## Sulfur-doped crystals: distance to the site's neighbours and substitution energy

Below are the distance to the site's neighbours and substitution energy of 14 sulfur-doped crystals, each calculated with PBE using CP2K.

```
crystal     crystal structure                            defect  mean distance to neighbours (Å)  substitution energy (eV)
Si4Ge3C                  Amm2         S-doped, cell of 32 atoms                           2.7031                     −2.87
In3AsPN                  P3m1         S-doped, cell of 24 atoms                           2.7428                     −2.62
Y2PCl3                 P4/mmm         S-doped, cell of 24 atoms                           2.8216                     −2.05
La4BiSb3                Pm-3m         S-doped, cell of 32 atoms                           3.1575                     −1.93
Al3SbAs2                I-4m2         S-doped, cell of 30 atoms                           2.4707                     −0.49
HfTaPtSe6                   –  S-doped, sheet, cell of 27 atoms                           2.4868                     −0.39
OsSe2                    Pa-3         S-doped, cell of 24 atoms                           2.4502                     −0.24
Ge2SnTe2Se               P3m1         S-doped, cell of 24 atoms                           2.5386                     −0.16
Al2SbAs                 P-4m2         S-doped, cell of 32 atoms                           2.5217                      0.36
Ga3AsP2                  P3m1         S-doped, cell of 24 atoms                           2.5154                      0.40
Ge3N4                   I-43d         S-doped, cell of 28 atoms                           2.2751                      2.20
Ta2NbN3                 P-6m2         S-doped, cell of 24 atoms                           2.3501                      2.49
Si3Ge3N8                  P-6         S-doped, cell of 28 atoms                           2.1517                      4.24
Si5GeN8                    Pm         S-doped, cell of 28 atoms                           2.2181                      4.37
```

The distance to the site's neighbours and the substitution energy tend to move in opposite directions in this table. S-doped La4BiSb3 and S-doped Si4Ge3C do not fit the tendency. With 3.1575 Å against 2.7031 Å, S-doped La4BiSb3 has the larger distance to the site's neighbours, while its substitution energy of −1.93 eV is higher than the −2.87 eV of S-doped Si4Ge3C. I find another exception in S-doped Ge2SnTe2Se and S-doped Al3SbAs2: S-doped Ge2SnTe2Se has the larger distance to the site's neighbours of the two (2.5386 Å versus 2.4707 Å) and still shows a higher substitution energy (−0.16 eV versus −0.49 eV). The 5 crystals that contain nitrogen have a mean distance to the site's neighbours of 2.3476 Å. The others average 2.6295 Å. The largest distance to the site's neighbours in the table belongs to S-doped La4BiSb3, at 3.1575 Å, and the smallest to S-doped Si3Ge3N8, at 2.1517 Å. All defects are neutral. Their energies refer to atoms exchanged with the pure elements.